Crystals that contain boron: maximum atomic spin moments

We compute the maximum atomic spin moments of 14 crystals that contain boron with PBE+U, using VASP, and collect the results in the table. Unlike the other columns, the mean atomic mass depends only on the formula.

```
crystal      structure  mean atomic mass (u)  max. spin moment of an atom (μB)
K3V3B2O12        P-62m                 24.19                              0.00
SrV3B4O12           C2                 23.78                              1.88
CoB2O4F           P3_2                 20.44                              1.95
Li2Ni2B2O7       P-31c                 20.38                              2.05
MgFeB3O7          Cmme                 18.71                              4.30
Mn2BO4          P2_1/c                 26.38                              4.60
KMnBO3        P6_3/mmc                 25.47                              4.63
TiMn3B2O8       Pmc2_1                 25.88                              4.63
Mn2FeB2O6         Pnnm                 25.76                              4.64
GdVB4             Pbam                 41.91                              6.87
Gd2Y6Rh5B12       C2/m                 59.69                              6.91
Gd2FeB4           Ibam                 59.08                              6.92
Eu2GdRh7B2    P6_3/mmc                100.26                              6.92
GdY2MoB7          Cmcm                 46.06                              6.93
```

Of all entries, GdY2MoB7 has the largest maximum atomic spin moment, at 6.93 μB, and K3V3B2O12 has the smallest, at 0.00 μB. A larger maximum atomic spin moment tends to go with a higher mean atomic mass in this set. An exception is MgFeB3O7, whose maximum atomic spin moment of 4.30 μB is larger than that of K3V3B2O12 (0.00 μB), while its mean atomic mass, 18.71 u, is lower than that of K3V3B2O12, 24.19 u. A similar exception appears for Li2Ni2B2O7 and SrV3B4O12: the maximum atomic spin moment of Li2Ni2B2O7 is larger than that of SrV3B4O12 (2.05 μB against 1.88 μB), but the mean atomic mass of Li2Ni2B2O7 is lower (20.38 u against 23.78 u). The 9 crystals that contain oxygen have a mean maximum atomic spin moment of 3.19 μB, the others one of 6.91 μB. Compare Eu2GdRh7B2 and GdY2MoB7: the maximum atomic spin moment is almost equal (6.92 μB, 6.93 μB), whereas the mean atomic mass differs clearly (100.26 u, 46.06 u).